The distance to the site's neighbours, density of states near the Fermi level and change in volume per atom of 14 point defects in crystals that contain tantalum were calculated with PBE in the unnamed code, and the results are collected in the following table.

| crystal | crystal structure | defect | mean distance to neighbours (Å) | DOS within 0.4 eV of the Fermi level (states/eV per atom) | change in volume (%) |
|---|---|---|---|---|---|
| Ta2NbN3 | P-6 | 8.33% Bi | 2.2884 | 0.1 | 1.8 |
| TaZnB4 | Pmmm | 6.25% C | 1.6528 | 0.2 | −0.1 |
| Zr3Ta2C5 | R-3m | 20% N | 2.3233 | 0.3 | −1.3 |
| Zr2Ta5C7 | R-3m | P-doped, cell of 42 atoms | 2.4697 | 0.3 | 2.3 |
| ZrTa6C7 | R-3m | N-doped, cell of 42 atoms | 2.3017 | 0.3 | −0.2 |
| TiTaSi4 | F222 | V-doped, cell of 36 atoms | 2.8333 | 0.3 | −0.7 |
| TaWO4 | Cmmm | 12.5% Br | 2.6801 | 0.4 | 19.1 |
| TaMoN2 | P-3m1 | 12.5% P | 2.3643 | 0.4 | 6.6 |
| TaNbC2 | P-6m2 | V-doped, cell of 36 atoms | 2.1132 | 0.4 | −1.0 |
| Ta2CN | P3m1 | 11.1% O, −3% biaxial strain in the (0001) plane | 2.1444 | 0.5 | 0.2 |
| TaW2 | Fmmm | 6.25% Nb, −1.2% biaxial strain in the (001) plane | 2.9668 | 0.5 | 0.2 |
| Ti3TaSi4 | Pmmm | Mg-doped, cell of 32 atoms | 2.8420 | 0.6 | 0.4 |
| TaCo2Ir | P4/mmm | Au-doped, cell of 32 atoms | 2.6850 | 0.9 | 0.6 |
| TaNbCoRu5 | Immm | Zr-doped, cell of 32 atoms | 2.7797 | 1.2 | 0.7 |

The change in volume per atom ranges from −1.3 % for Zr3Ta2C5 with 20% N to 19.1 % for TaWO4 with 12.5% Br. No clear relation between change in volume per atom and distance to the site's neighbours is apparent in this table.